I ran SevenNet-l3i5 calculations in SevenNet on 13 films with (100) faces to get their mean nearest-neighbour distance and surface energy. The table gives the results.

| crystal | crystal structure | film | mean nearest-neighbour distance (Å) | surface energy (J/m²) |
|---|---|---|---|---|
| Ca6MgAu(100) | C2/m | 5.9 Å | 3.141 | 0.33 |
| In2SbAs(100) | P-4m2 | 11.4 Å | 2.755 | 0.34 |
| TiW(100) | Cmmm | 7.8 Å | 2.653 | 2.82 |
| WSiGe(100) | I4mm | 6.5 Å | 2.538 | 2.11 |
| NiPdGe2(100) | Pmn2_1 | 7.0 Å | 2.408 | 1.00 |
| TiCoSi(100) | Pnma | 12.2 Å | 2.352 | 2.21 |
| Hf2CN(100) | C2/m | 4.9 Å | 2.202 | 2.98 |
| HfTiN(100) | Pmn2_1 | 6.2 Å | 2.044 | 1.58 |
| ZrHfO4(100) | I-4m2 | 6.0 Å | 2.000 | 0.91 |
| Ti2O3(100) | Pnma | 3.9 Å | 1.963 | 0.79 |
| HfTiO4(100) | I-4m2 | 9.7 Å | 1.935 | 0.79 |
| TiO2(100) | Pbcn | 9.1 Å | 1.844 | 1.09 |
| MgSiN2(100) | Pna2_1 | 5.3 Å | 1.758 | 1.78 |

In this set the surface energy is lowest for Ca6MgAu(100) (0.33 J/m²) and highest for Hf2CN(100) (2.98 J/m²). There is no clear tendency linking the mean nearest-neighbour distance to the surface energy among these crystals. The 3 crystals that contain nitrogen have a mean surface energy of 2.11 J/m², the others one of 1.24 J/m².